## A comparison of density and volume per atom across crystals that contain tin

Listed below are the density and volume per atom of 14 crystals that contain tin, each of them calculated at the GFN1-xTB level with tblite 0.8.0.

| crystal | structure | density (g/cm³) | volume per atom (Å³) |
|---|---|---|---|
| Si6GeSn2C7 | P3m1 | 4.5 | 12.861 |
| Si4GeSnC4 | P3m1 | 4.4 | 13.398 |
| Si3Ge4Sn | P3m1 | 4.2 | 24.220 |
| Si5GeSn2 | Cm | 3.8 | 24.300 |
| Si5Ge4Sn3 | P31m | 4.3 | 25.285 |
| SiGeSn | C2/m | 4.7 | 25.731 |
| SiGeSn | Cm | 4.7 | 25.804 |
| Ge7Sn8C | F-43m | 5.9 | 25.948 |
| Ge2Sn | I4_1/amd | 5.5 | 26.745 |
| SiSn | R3m | 4.5 | 27.133 |
| Si3GeSn4 | Pmm2 | 4.8 | 27.459 |
| GeSn | I2_12_12_1 | 5.6 | 28.161 |
| Ge5Sn4Pb | R3m | 5.9 | 29.279 |
| SiSn2 | Imm2 | 5.0 | 29.462 |

On the whole, crystals with a higher density also tend to have a larger volume per atom, although the tendency is not without exceptions. An exception can be seen in Ge7Sn8C compared with SiSn2, since Ge7Sn8C has a higher density (5.9 g/cm³ as opposed to 5.0 g/cm³) but a smaller volume per atom (25.948 Å³ as opposed to 29.462 Å³). If the mean atomic mass is expressed in u and the volume per atom in Å³, their ratio multiplied by 1.6605 gives the density of the crystal in g/cm³.